Computed mean nearest-neighbour distance, density and effective electron mass of crystals that contain oxygen

Calculations with PBEsol in GPAW 26.7.0 yield the mean nearest-neighbour distance, density and effective electron mass for 9 crystals that contain oxygen. These values make up the table.

```
crystal    structure  mean nearest-neighbour distance (Å)  density (g/cm³)  electron mass (mₑ)
Ba2HfPbO6     P4/mmm                                2.265            8.373                 0.2
BaGeO3          R-3m                                2.101            6.564                 0.3
NbInO4         P-4m2                                2.013            6.776                 0.7
SiGeAs2O        P2_1                                1.988            4.353                 0.3
AlAsO4       P-42_1m                                1.834            5.005                 0.3
GeO2          P6_422                                1.754            3.463                 0.4
BaAlBO3F2      P-62c                                1.733            4.538                 0.4
ScTaSi2O8      I-4m2                                1.710            5.442                 1.6
KClO4         I4_1/a                                1.693            2.546                 0.6
```

Of all crystals in the table, ScTaSi2O8 has the largest effective electron mass, at 1.6 mₑ. The smallest effective electron mass belongs to Ba2HfPbO6, at 0.2 mₑ. On the whole, the crystals with the larger effective electron mass are those with the smaller mean nearest-neighbour distance. Compare NbInO4 with GeO2. The effective electron mass is 0.7 mₑ for NbInO4 and 0.4 mₑ for GeO2. The mean nearest-neighbour distance, however, is 2.013 Å for NbInO4 and 1.754 Å for GeO2, so it is larger for NbInO4.